We calculated the maximum gap near the Fermi level and substitution energy of 13 germanium-doped crystals with LDA in Quantum ESPRESSO. The table gives the values.

| crystal | crystal structure | defect | max. gap near the Fermi level (eV) | substitution energy (eV) |
|---|---|---|---|---|
| AlBN2 | – | Ge-doped, sheet, cell of 32 atoms | 2.08 | 3.38 |
| GaIn5P6 | Pm | Ge-doped, cell of 24 atoms | 0.29 | 1.00 |
| GaAlN2 | P-4m2 | Ge-doped, cell of 32 atoms | 1.05 | 7.11 |
| GaAlP2 | Cm | Ge-doped, cell of 32 atoms | 1.18 | 1.45 |
| Al4Ga2As5P | P3m1 | Ge-doped, cell of 36 atoms | 0.62 | 1.76 |
| Mg2AlGa3O8 | Imm2 | Ge-doped, cell of 28 atoms | 2.60 | 2.45 |
| ScGaIn4N6 | P3m1 | Ge-doped, cell of 36 atoms | 0.21 | -0.32 |
| AlGa4As3P2 | R3m | Ge-doped, cell of 30 atoms | 0.55 | 1.11 |
| AlInAsP | R3m | Ge-doped, cell of 28 atoms | 0.66 | 0.91 |
| InPS4 | I-4 | Ge-doped, cell of 30 atoms | 2.15 | 1.18 |
| Al2AsP | P-4m2 | Ge-doped, cell of 32 atoms | 0.83 | 1.94 |
| GaInO3 | R3c | Ge-doped, cell of 40 atoms | 1.74 | 1.23 |
| Sc2AlInO6 | R3 | Ge-doped, cell of 40 atoms | 3.30 | 5.25 |

Across the table, the maximum gap near the Fermi level was generally larger for crystals whose substitution energy was higher. Against this tendency, Ge-doped GaAlN2 had a higher substitution energy than Ge-doped InPS4 (7.11 eV against 1.18 eV) but a maximum gap near the Fermi level that was smaller (1.05 eV against 2.15 eV). We compared the 3 crystals that contain oxygen with the rest: their mean maximum gap near the Fermi level was 2.55 eV, compared with 0.96 eV for the others. The largest maximum gap near the Fermi level in the table was found for Ge-doped Sc2AlInO6 (3.30 eV), the smallest maximum gap near the Fermi level for Ge-doped ScGaIn4N6 (0.21 eV).

The defect energies were for neutral defects, with atoms added or removed by exchange with the pure elements.